Calculated density and longitudinal speed of sound of crystals that contain aluminium

The data set covers 9 crystals that contain aluminium. For each of them it gives the density and longitudinal speed of sound, calculated with MACE-MPA-0 using MACE.

```
crystal        structure  density (g/cm³)  longitudinal speed of sound (km/s)
Ba10Al10InPb        Pmm2             4.51                                 3.4
LaTiAlPbO6        P4/nmm             7.22                                 6.6
La4AlGa3O12          R-3             6.87                                 6.5
Al5Co2PtRu2         P4mm             8.29                                 6.3
NbAl5Ir2          I4/mmm             8.45                                 5.7
Al2GaIn2As2P3         Pm             4.11                                 5.3
AlCoNi              P3m1             6.72                                 6.1
AlSb3As2P2            Pm             5.11                                 3.5
Al2GaIn3As4P2         C2             4.51                                 4.8
```

On the whole, density follows longitudinal speed of sound: where the longitudinal speed of sound is higher, the density tends to be higher. Not every pair follows this. La4AlGa3O12 has a higher longitudinal speed of sound than NbAl5Ir2, 6.5 km/s against 5.7 km/s, yet its density is lower: 6.87 g/cm³ against 8.45 g/cm³. Averaged over the 3 crystals that contain indium, the longitudinal speed of sound is 4.5 km/s, against 5.8 km/s for the rest.